Listed below are 9 films that contain gallium together with their band gap and ionisation energy. These values were obtained from calculations with PW91 performed in GPAW. The crystal structures had been relaxed beforehand with PBEsol.

```
crystal             crystal structure    film  band gap (eV)  ionisation energy (eV)
LiGaO2(100)                    Pna2_1   5.4 Å           3.42                   5.973
Ga2PN(100)                     Pmn2_1   3.5 Å           2.82                   5.573
AlGaO3(11-20)                     R-3   7.3 Å           2.29                   7.147
Ga2O3(100)                       C2/m  17.9 Å           2.28                   7.096
ScGaN2(11-20)                    P3m1   6.7 Å           2.02                   4.532
GaInAsP(11-20)                   P3m1   4.1 Å           1.89                   5.462
ScAlGaN3(110)                    I4mm   8.6 Å           1.57                   4.222
Al2Ga3InSb6(10-10)               P31m  13.1 Å           0.81                   4.611
Ga3As2N(100)                     Imm2   5.6 Å           0.65                   5.114
```

The ionisation energy ranged from 4.222 eV for ScAlGaN3(110) to 7.147 eV for AlGaO3(11-20). The ionisation energy and the band gap tended to rise together: where the ionisation energy was higher, the band gap was usually larger as well. This did not hold for AlGaO3(11-20) and LiGaO2(100). The ionisation energy of AlGaO3(11-20), 7.147 eV, exceeded that of LiGaO2(100), 5.973 eV, but the band gap of AlGaO3(11-20) was smaller, at 2.29 eV against 3.42 eV. A further exception was Ga2O3(100), which had a higher ionisation energy than Ga2PN(100) (7.096 eV against 5.573 eV), yet its band gap of 2.28 eV was smaller than that of Ga2PN(100), at 2.82 eV. A mean ionisation energy of 6.739 eV was found for the 3 crystals that contain oxygen, and one of 4.919 eV for the rest. For ScGaN2(11-20) and Al2Ga3InSb6(10-10), the ionisation energy nearly coincided (4.532 eV against 4.611 eV), but the band gap did not (2.02 eV against 0.81 eV).